Crystals that contain oxygen, calculated band gaps

Band gaps were calculated for 9 crystals that contain oxygen with SCAN in VASP and are collected below. Input structures: relaxed with PBEsol. Mean atomic mass: taken from the formula, not computed.

| crystal | mean atomic mass (u) | band gap (eV) |
|---|---|---|
| CrWMoTeO12 (P4) | 40.7 | 0.34 |
| SiSn3O8 (Immm) | 42.7 | 2.12 |
| K2TaNbO6 (Pmm2) | 44.8 | 2.22 |
| CrRe2O9 (P4/mmm) | 47.4 | 0.00 |
| HfTiO4 (P4/nbm) | 48.4 | 3.38 |
| SmNiO3 (cubic perovskite) | 51.4 | 0.00 |
| Re2WO9 (P4/mmm) | 58.4 | 0.00 |
| SrHfO3 (I4/mcm) | 62.8 | 4.64 |
| La2AuO4 (I4/mmm) | 77.0 | 0.00 |

No clear relation between mean atomic mass and band gap in this table.